Calculated density, density of states near the Fermi level and mean nearest-neighbour distance, crystals that contain sodium

This entry records the density, density of states near the Fermi level and mean nearest-neighbour distance of 12 crystals that contain sodium. The values came from PBEsol calculations run in VASP. The column for mean atomic mass came from the chemical formula alone, not from any calculation.

| crystal | structure | density (g/cm³) | mean atomic mass (u) | DOS within 0.2 eV of the Fermi level (states/eV per atom) | mean nearest-neighbour distance (Å) |
|---|---|---|---|---|---|
| Na6SiS | P-6m2 | 1.64 | 25 | 0.269 | 2.913 |
| Na6GeS | P-6m2 | 2.00 | 30 | 0.274 | 2.928 |
| NaMnH4 | Cmmm | 2.29 | 14 | 0.205 | 1.737 |
| NaLiO2 | P4/mmm | 2.36 | 15 | 2.013 | 2.217 |
| Na2Mg5Sn3 | I4/mmm | 3.42 | 52 | 0.328 | 2.990 |
| Na2TiCrO6 | P4/mmm | 3.79 | 24 | 0.270 | 1.995 |
| NaVO2 | R-3m | 4.31 | 26 | 0.762 | 2.107 |
| Na3SbTe4 | Cmmm | 4.88 | 88 | 0.299 | 3.074 |
| Na3Bi2 | C2/c | 5.42 | 97 | 0.293 | 3.180 |
| NaCu2 | cubic Laves | 5.51 | 50 | 0.276 | 2.664 |
| NaZnBi | P4/nmm | 6.48 | 99 | 0.161 | 2.985 |
| NaAg4Sn2 | R-3m | 7.66 | 99 | 0.387 | 2.852 |

Across these crystals, the density showed no clear dependence on the density of states near the Fermi level.